Below are 11 crystals of two elements. Their volume per atom, shear modulus and band gap were calculated with rVV10. The program was Quantum ESPRESSO.

| crystal | volume per atom (Å³) | shear modulus (GPa) | band gap (eV) |
|---|---|---|---|
| LaIn (CsCl type) | 31.23 | 20.57 | 0.000 |
| LaMg (CsCl type) | 31.04 | 21.51 | 0.000 |
| CdS (zinc blende) | 26.01 | 15.60 | 0.804 |
| MgS (zinc blende) | 22.98 | 20.04 | 3.246 |
| ZrAs (rock salt) | 20.97 | 55.79 | 0.000 |
| ZrSi (rock salt) | 19.97 | 46.22 | 0.000 |
| Li3Bi (Fm-3m) | 19.14 | 20.66 | 0.397 |
| Li3Sb (Fm-3m) | 17.76 | 24.76 | 0.733 |
| InN (rock salt) | 13.39 | 91.78 | 0.000 |
| ZrN (rock salt) | 12.38 | 141.11 | 0.000 |
| BP (zinc blende) | 11.95 | 160.72 | 1.395 |

Compare the shear modulus with the volume per atom. Where the shear modulus is higher, the volume per atom tends to be smaller. The tendency does not hold for LaIn and CdS. The shear modulus of LaIn is 20.57 GPa, that of CdS is 15.60 GPa. The volume per atom of LaIn is 31.23 Å³, that of CdS is 26.01 Å³, so it is larger for LaIn. Compare LaMg with MgS. The shear modulus is 21.51 GPa for LaMg and 20.04 GPa for MgS. LaMg thus has the higher shear modulus. Its volume per atom is nevertheless larger, with 31.04 Å³ versus 22.98 Å³. This is another exception. A similar shear modulus does not mean a similar volume per atom. LaIn and Li3Bi show this. Their shear moduli are 20.57 GPa and 20.66 GPa, their volumes per atom 31.23 Å³ and 19.14 Å³.